**A look at maximum zone-centre phonon frequency without LO shift and mean nearest-neighbour distance across crystals of space group Pmm2**

Here are 9 crystals of space group Pmm2, and for each one we've got the maximum zone-centre phonon frequency without LO shift and mean nearest-neighbour distance, computed with PBE+D3(BJ) using VASP 6.6.1.

<table>
<tr><th>crystal</th><th>max. phonon at Γ, no LO shift (cm⁻¹)</th><th>mean nearest-neighbour distance (Å)</th></tr>
<tr><td>SrPbAsI</td><td>177.89</td><td>2.942</td></tr>
<tr><td>SrPbAsBr</td><td>179.96</td><td>2.875</td></tr>
<tr><td>SrPbPI</td><td>272.41</td><td>2.880</td></tr>
<tr><td>CaPbPI</td><td>290.93</td><td>2.801</td></tr>
<tr><td>TiHgCl2O2</td><td>467.73</td><td>2.178</td></tr>
<tr><td>TiCdCl2O2</td><td>517.19</td><td>2.162</td></tr>
<tr><td>YBiO3</td><td>528.63</td><td>2.252</td></tr>
<tr><td>TiZnCl2O2</td><td>534.51</td><td>2.094</td></tr>
<tr><td>GaB3P2N2</td><td>1413.91</td><td>1.615</td></tr>
</table>

Maximum zone-centre phonon frequency without LO shift and mean nearest-neighbour distance mostly pull in opposite directions in this table. SrPbPI and SrPbAsBr don't follow the trend. The maximum zone-centre phonon frequency without LO shift of SrPbPI is 272.41 cm⁻¹, that of SrPbAsBr 179.96 cm⁻¹, yet SrPbPI has the larger mean nearest-neighbour distance: 2.880 Å against 2.875 Å.